**Exercise on point defects in crystals that contain oxygen: gap between filled and empty levels, maximum atomic spin moment and change in volume per atom**

We start from 9 point defects in crystals that contain oxygen. For each of them the table gives the gap between filled and empty levels, maximum atomic spin moment and change in volume per atom, calculated at the HSE06 level with the unnamed code.

```
crystal    crystal structure                      defect  gap between filled and empty levels (eV)  max. spin moment of an atom (μB)  change in volume (%)
BaLa2PdO5             P4/mbm  Cl-doped, cell of 36 atoms                                       2.3                             0.677                 3.822
LiNbO3                   R3c                    12.5% Si                                       1.0                             0.427                -0.424
HfO2                P4_2/nmc                    12.5% Fe                                       1.4                             3.531                -0.974
PbTiO3                  P4mm  As-doped, cell of 40 atoms                                       1.4                             0.163                 0.701
SiO2                P4_12_12                     6.25% C                                       4.1                             1.035                 4.261
MnNiHO3               Cmc2_1  Ag-doped, cell of 24 atoms                                       2.0                             3.443                 2.167
ZnO              zinc blende  Mn-doped, cell of 54 atoms                                       1.7                             4.237                 0.433
GeO2                  P3_121  Ni-doped, cell of 27 atoms                                       1.6                             2.197                 0.413
CdSnO3                  Pnma  Ga-doped, cell of 40 atoms                                       0.4                             0.247                -1.092
```

Crystals with a larger change in volume per atom mostly have a larger gap between filled and empty levels as well, although this is a tendency rather than a strict rule. The tendency does not hold for As-doped PbTiO3 and Ni-doped GeO2. The change in volume per atom of As-doped PbTiO3 is larger, 0.701 % against 0.413 %, but its gap between filled and empty levels, 1.4 eV, is smaller than that of Ni-doped GeO2, 1.6 eV. The change in volume per atom is largest for SiO2 with 6.25% C, at 4.261 %, and smallest for Ga-doped CdSnO3, at -1.092 %.